### Crystals that contain gallium: transverse speed of sound, estimated Vickers hardness and density

Below are transverse speed of sound, estimated Vickers hardness and density of 6 crystals that contain gallium. All values were calculated with PBEsol in Quantum ESPRESSO.

| crystal | transverse speed of sound (km/s) | estimated Vickers hardness (GPa) | density (g/cm³) |
|---|---|---|---|
| GaAlN2 (Cm) | 4.87 | 16.9 | 4.74 |
| AlGaBP3 (P3m1) | 4.33 | 9.1 | 3.21 |
| AlGa2As2N (I-4m2) | 3.04 | 7.0 | 4.97 |
| Ga2AsN (P-4m2) | 2.92 | 7.2 | 5.78 |
| Ga2In2AsP3 (Amm2) | 2.83 | 5.8 | 4.79 |
| Al3GaSb4 (P-4m2) | 2.55 | 4.5 | 4.57 |

Density ranges from 3.21 g/cm³ for AlGaBP3 to 5.78 g/cm³ for Ga2AsN. Sorting by the density leaves the transverse speed of sound without a clear pattern. With almost equal density (4.74 g/cm³ and 4.79 g/cm³), GaAlN2 and Ga2In2AsP3 still differ in transverse speed of sound, at 4.87 km/s and 2.83 km/s.